Band gap and ionisation energy across films that contain tellurium

WC calculations in SIESTA gave the band gap and ionisation energy listed here for 9 films that contain tellurium. Relaxation of the structures was done earlier with PBE, not with the method used here.

| crystal | crystal structure | film | band gap (eV) | ionisation energy (eV) |
|---|---|---|---|---|
| K2SiPbTe4(010) | C2/m | 4.2 Å | 1.748 | 4.595 |
| HfReTe2S2(110) | Imm2 | 5.3 Å | 0.460 | 5.042 |
| MgZnCdTe3(11-20) | P3m1 | 4.5 Å | 2.561 | 5.694 |
| HgTe(10-10) | P3_221 | 13.7 Å | 0.866 | 4.616 |
| ZnCdTe2(11-20) | P3m1 | 9.0 Å | 1.850 | 5.476 |
| Cd3Hg2Te4Se(100) | I-4m2 | 9.3 Å | 1.064 | 5.170 |
| Ge2SnTe2S(010) | Cm | 6.3 Å | 0.615 | 4.797 |
| Zn5Te3Se2(11-20) | R3m | 4.3 Å | 2.734 | 5.596 |
| MgCd2Te2Se(11-20) | P3m1 | 6.8 Å | 1.892 | 5.524 |

Of all entries, Zn5Te3Se2(11-20) has the largest band gap (2.734 eV) and HfReTe2S2(110) the smallest band gap (0.460 eV). On the whole, the ionisation energy is higher where the band gap is larger. K2SiPbTe4(010) and HfReTe2S2(110) are an exception. With 1.748 eV against 0.460 eV, K2SiPbTe4(010) has the larger band gap, yet its ionisation energy of 4.595 eV is lower than the 5.042 eV of HfReTe2S2(110). The 3 crystals that contain zinc have a mean band gap of 2.382 eV, the others one of 1.107 eV.